The following table holds results for 12 crystals of space group Pmm2, namely their densities of states near the Fermi level. These were computed with r2SCAN+rVV10 in VASP. Before these calculations, the structures had been relaxed with a different method, PBE. The mean atomic mass follows from the formula of each crystal, so it is known before any calculation is run.

| crystal | DOS within 0.2 eV of the Fermi level (states/eV per atom) | mean atomic mass (u) |
|---|---|---|
| Zr4Hf3Si | 0.93 | 116 |
| Zr4Hf3Ge | 0.89 | 122 |
| Zr4Hf3Sn | 0.88 | 127 |
| Zr4Hf3Pb | 0.87 | 138 |
| Co2NiIr | 0.82 | 92 |
| Pt2SiGe | 0.52 | 123 |
| TaSiSnC | 0.51 | 85 |
| HfTiSiGe | 0.45 | 82 |
| Ni2SiGe | 0.44 | 55 |
| ZrTa3Si4 | 0.42 | 93 |
| GeSn2C | 0.42 | 81 |
| ZrAl2Pb | 0.42 | 88 |

As a general tendency, the density of states near the Fermi level and the mean atomic mass rise together: crystals whose density of states near the Fermi level is higher usually have a higher mean atomic mass. Zr4Hf3Pb and Zr4Hf3Si are one counterexample. The density of states near the Fermi level of Zr4Hf3Si (0.93 states/eV per atom) is higher than that of Zr4Hf3Pb (0.87 states/eV per atom), but the mean atomic mass of Zr4Hf3Si (116 u) is lower than that of Zr4Hf3Pb (138 u).

The comparison of TaSiSnC with ZrTa3Si4 gives a further exception. Although TaSiSnC reaches a higher density of states near the Fermi level of 0.51 states/eV per atom, compared with 0.42 states/eV per atom for ZrTa3Si4, its mean atomic mass (85 u) is lower than that of ZrTa3Si4 (93 u). If only the 5 crystals that contain hafnium are considered, the mean density of states near the Fermi level is 0.80 states/eV per atom. The remaining crystals give a mean of 0.51 states/eV per atom. For Pt2SiGe the density of states near the Fermi level is 0.52 states/eV per atom, and for TaSiSnC it is 0.51 states/eV per atom, which is almost the same. The mean atomic mass, on the other hand, is 123 u for Pt2SiGe and 85 u for TaSiSnC. The density of states near the Fermi level decreases at each step of the series Zr4Hf3Si 0.93 states/eV per atom, Zr4Hf3Ge 0.89 states/eV per atom, Zr4Hf3Sn 0.88 states/eV per atom, Zr4Hf3Pb 0.87 states/eV per atom. In this series, one element moves down a group while the rest stay the same.